# Table: band gap, ionisation energy and electron affinity for sheets that contain tellurium

Here I collect 8 sheets that contain tellurium together with their band gap, ionisation energy and electron affinity. All values come from my own r2SCAN calculations in GPAW. The crystal structures had been relaxed beforehand with a different method, PBE+D3(BJ).

```
crystal                    form  band gap (eV)  ionisation energy (eV)  electron affinity (eV)
InTe               single layer           1.96                    5.72                    3.76
GaTe               single layer           1.85                    5.58                    3.73
Bi2Te2S            single layer           1.25                    5.60                    4.35
CrSiTe3                2 layers           0.80                    5.15                    4.35
Cr2SiGeTe6         single layer           0.63                    5.08                    4.46
Sb2Te3                 2 layers           0.53                    4.69                    4.16
Hf3Te2SeS3             2 layers           0.29                    5.09                    4.80
HfTeS       parallel, S over Hf           0.23                    5.47                    5.24
```

On the whole, crystals with a larger band gap also have a higher ionisation energy, though the rule is not strict. Not every pair fits. For Cr2SiGeTe6 and HfTeS the band gap is 0.63 eV and 0.23 eV, the ionisation energy 5.08 eV and 5.47 eV, so Cr2SiGeTe6 has the lower ionisation energy in spite of its larger band gap. I find the highest ionisation energy for InTe, at 5.72 eV, and the lowest for Sb2Te3, at 4.69 eV.